The table lists band gap and electron affinity for 16 films that contain indium, calculated with PBEsol in the unnamed code.

```
crystal,crystal structure,film,band gap (eV),electron affinity (eV)
In2TlP3(11-20),P3m1,4.2 Å,1.548,3.75
In2O3(11-20),R-3c,11.0 Å,0.623,6.05
AlGa2InSb4(11-20),R3m,8.8 Å,0.651,4.00
Ga2InAsP2(010),Imm2,12.0 Å,0.562,4.47
AlInAsP(11-20),R3m,12.2 Å,0.987,4.17
In2CuAgTe2Se2(100),C2,12.2 Å,0.647,4.32
GaIn5N6(10-10),P31m,10.4 Å,0.440,4.89
InCdSbS(11-20),R3m,6.6 Å,1.066,4.05
AlGaIn3As5(010),Cm,6.3 Å,0.339,4.70
In6SbAs2P3(10-10),P31m,6.4 Å,0.854,4.35
In2S3(10-10),R-3c,3.8 Å,1.878,4.46
AlGaIn2As4(010),Cm,4.2 Å,1.579,3.69
Al2Ga2InSb5(11-20),R3m,4.4 Å,1.160,3.79
Al2InAsP2(11-20),P3m1,4.0 Å,1.956,3.77
AlInP2(11-20),P3m1,10.0 Å,1.411,4.06
InCuO2(11-20),R-3m,8.3 Å,0.296,4.30
```

Sorting by electron affinity roughly reverses the order by band gap, with smaller band gaps mostly among crystals of larger electron affinity. The tendency fails for In2S3(10-10) compared with AlGa2InSb4(11-20). Its electron affinity is larger (4.46 eV against 4.00 eV), but its band gap is larger (1.878 eV against 0.651 eV).